**Table of elastic constant C11 and mean nearest-neighbour distance for crystals of space group P4_2/mmc**

Below are the elastic constant C11 and mean nearest-neighbour distance for 13 crystals of space group P4_2/mmc. I obtained every value from PET-OMat-S calculations run in UPET.

| crystal | C11 (GPa) | mean nearest-neighbour distance (Å) |
|---|---|---|
| PdO | 212.9 | 2.05 |
| CuO | 206.8 | 1.95 |
| PtS | 168.5 | 2.33 |
| NiS | 166.2 | 2.20 |
| PtSe | 142.3 | 2.46 |
| GaAuPd2 | 140.3 | 2.68 |
| PdS | 127.2 | 2.34 |
| InAuPd2 | 126.6 | 2.81 |
| NiSe | 122.0 | 2.33 |
| MgAuPd2 | 118.4 | 2.74 |
| LiCuS | 110.3 | 2.41 |
| PdSe | 97.8 | 2.47 |
| SnSe | 36.2 | 2.84 |

On the whole, a smaller mean nearest-neighbour distance is mostly found in the crystals whose elastic constant C11 is higher. I note an exception in PtSe compared with NiSe: its elastic constant C11 is higher (142.3 GPa versus 122.0 GPa), while its mean nearest-neighbour distance is larger (2.46 Å versus 2.33 Å). Another exception comes from GaAuPd2 and LiCuS. Although GaAuPd2 has the higher elastic constant C11 of the two (140.3 GPa versus 110.3 GPa), its mean nearest-neighbour distance (2.68 Å) is larger than that of LiCuS (2.41 Å). Among these results, SnSe has the lowest elastic constant C11 (36.2 GPa) and PdO the highest elastic constant C11 (212.9 GPa). The mean elastic constant C11 differs between the two groups, at 99.6 GPa for the 4 crystals that contain selenium and 153.0 GPa for all others. Although PdS (127.2 GPa) and InAuPd2 (126.6 GPa) are nearly equal in elastic constant C11, they differ clearly in mean nearest-neighbour distance, with 2.34 Å and 2.81 Å respectively.